The table lists the defect formation energy, outward shift of the neighbours and maximum shift of a host atom of 7 boron vacancies in crystals that contain boron, calculated with SevenNet-l3i5+D3(BJ) in SevenNet 0.13.0.

```
crystal     crystal structure                                                                 defect  defect formation energy (eV)  mean outward shift of neighbours (Å)  max. shift of a host atom (Å)
AlGaB4N6                   Pm                              B vacancy (site 3 of 4), cell of 23 atoms                          6.56                                  0.15                           0.20
B6P                      R-3m                              B vacancy (next to 6 B), cell of 27 atoms                          2.73                                  0.02                           0.14
K3Nb3B2O12              P-62m                                            B vacancy, cell of 39 atoms                         10.61                                  0.25                           0.48
NbBO4                I4_1/amd                                            B vacancy, cell of 35 atoms                         10.06                                  0.12                           0.12
B                        R-3m                              B vacancy (6-fold site), cell of 47 atoms                          2.71                                  0.00                           0.12
B5SbAs4                   R3m                              B vacancy (site 3 of 5), cell of 29 atoms                          1.29                                 −0.04                           0.12
BN                   wurtzite  B vacancy, +2.4% biaxial strain in the (0001) plane, cell of 47 atoms                          8.00                                  0.17                           0.19
```

A larger outward shift of the neighbours mostly goes with a higher defect formation energy. An exception is seen for the B vacancy in AlGaB4N6 and the B vacancy in NbBO4: the B vacancy in AlGaB4N6 has the larger outward shift of the neighbours of the two (0.15 Å against 0.12 Å), yet its defect formation energy is lower (6.56 eV against 10.06 eV). For the B vacancy in K3Nb3B2O12, an outward shift of the neighbours of 0.25 Å is obtained, the largest in the table. The smallest, −0.04 Å, is obtained for the B vacancy in B5SbAs4.

Defect energies are given for neutral defects, with atoms exchanged with the pure elements.